Work function and net spin moment per atom across films that contain cobalt

The numbers below are calculated, not measured. They give work function and net spin moment per atom for 8 films that contain cobalt, from LDA runs in SIESTA. All crystal structures come from an earlier relaxation with PBE.

```
crystal,crystal structure,film,work function (eV),net moment per atom (μB)
VCoCu(100),I4mm,4.5 Å,4.127,0.22
Co2B(101),I4/mcm,6.5 Å,4.745,0.67
CoNi2Cu(110),P4mm,7.1 Å,4.707,0.73
CoAg(10-10),R-3m,3.9 Å,4.782,0.93
CoPd(11-20),R-3m,8.0 Å,4.760,1.12
Fe2CoNi(100),Imm2,4.9 Å,4.220,1.99
Fe2CoPt(010),Immm,4.3 Å,5.152,2.04
Fe6CoCu(010),–,"8 Å, Cu at the surface",4.818,2.15
```

For net spin moment per atom, Fe6CoCu(010) is at the top with 2.15 μB. VCoCu(100) is at the bottom with 0.22 μB. Crystals with a larger net spin moment per atom mostly have a larger work function as well. It's a tendency, not a rule.

The trend breaks for Fe2CoNi(100) and Co2B(101). Their net spin moments per atom are 1.99 μB and 0.67 μB, their work functions 4.220 eV and 4.745 eV. So Fe2CoNi(100) has the larger net spin moment per atom but a smaller work function. I split the table. The 3 crystals that contain iron average 2.06 μB in net spin moment per atom. The remaining ones average 0.73 μB.